Lattice parameter c, elastic constant C13, minimum optical phonon frequency and elastic constant C11 across crystals of space group P3

This table holds calculated values of the lattice parameter c, elastic constant C13, minimum optical phonon frequency and elastic constant C11 for 7 crystals of space group P3. The calculations were done in UPET 0.3.1 at the PET-OMat-S level.

| crystal | c (Å) | C13 (GPa) | min. optical phonon at Γ (cm⁻¹) | C11 (GPa) |
|---|---|---|---|---|
| Ge7Sn5 | 7.125 | 21.24 | 42 | 86.8 |
| ZrSi5SnC5 | 5.201 | 81.72 | 140 | 217.2 |
| TaSi5SnC5 | 5.080 | 75.87 | 139 | 285.1 |
| ZrHf4Ta5Si6 | 5.402 | 78.48 | 66 | 286.2 |
| Si5SnPbC5 | 5.574 | 55.16 | 104 | 286.3 |
| Si5GeSnC5 | 5.437 | 38.24 | 139 | 359.4 |
| TiWCN | 5.692 | 124.85 | 106 | 408.0 |

- ZrSi5SnC5 has the highest minimum optical phonon frequency of the table, 140 cm⁻¹. At the other end is Ge7Sn5, with 42 cm⁻¹.
- There is a general tendency for the lattice parameter c to be smaller in crystals whose minimum optical phonon frequency is higher.
- An exception appears with TiWCN and ZrHf4Ta5Si6. The lattice parameter c of TiWCN is larger (5.692 Å, against 5.402 Å for ZrHf4Ta5Si6), even though TiWCN has the higher minimum optical phonon frequency (106 cm⁻¹, against 66 cm⁻¹).